### Computed density and net spin moment per atom for crystals of space group P4/mmm that contain oxygen

For 7 crystals of space group P4/mmm that contain oxygen, the density and net spin moment per atom have been calculated with r2SCAN, using VASP 6.6.1. The results are collected in the table below. The mean atomic mass is given by the composition and is therefore independent of the calculations reported here.

```
crystal,mean atomic mass (u),density (g/cm³),net moment per atom (μB)
FePbO2,73.8,8.7,0.9
SrTiFe2O6,34.3,5.3,0.9
TaFePb2O6,74.7,9.6,0.5
La2NiSnO6,55.1,7.2,0.2
La2AlRuO6,50.2,7.2,0.1
SrFeO2,43.9,5.3,0.0
CrW2O9,47.0,5.9,0.0
```

A higher density is, for the most part, accompanied by a higher mean atomic mass. Throughout, the density is computed from the mean atomic mass and the volume per atom: the former, in u, is divided by the latter, in Å³, and the quotient is multiplied by 1.6605 to yield g/cm³.

The present calculations do not address whether all of these crystals can be made. Certain of them exist only on paper.